## Table of volume per atom and maximum atomic spin moment for crystals that contain titanium

For 11 crystals that contain titanium we computed the volume per atom and maximum atomic spin moment at the PBE level in VASP. The results are given in the following table.

| crystal | volume per atom (Å³) | max. spin moment of an atom (μB) |
|---|---|---|
| Ti4In5Fe2 (P2/m) | 18.3 | 0.00 |
| Ti7Co6B8 (P6/m) | 10.1 | 0.00 |
| HfTi2NbO8 (P-4m2) | 10.6 | 0.31 |
| Ti3Al2Cu (P2/m) | 15.6 | 0.32 |
| Ti3Ta (Fm-3m) | 17.4 | 0.55 |
| LaTi2SbO6 (R3) | 12.9 | 0.89 |
| TiNbMn4 (P-3m1) | 12.9 | 0.94 |
| NaTiNb2O6 (P4/mmm) | 12.6 | 1.67 |
| Ti3Cr7Si6 (P-62m) | 13.0 | 1.75 |
| TiTa2VO8 (Imm2) | 11.4 | 2.03 |
| Ti6Fe16Ir7 (Fm-3m) | 13.9 | 2.39 |

In this table there is no clear relation between the volume per atom and the maximum atomic spin moment.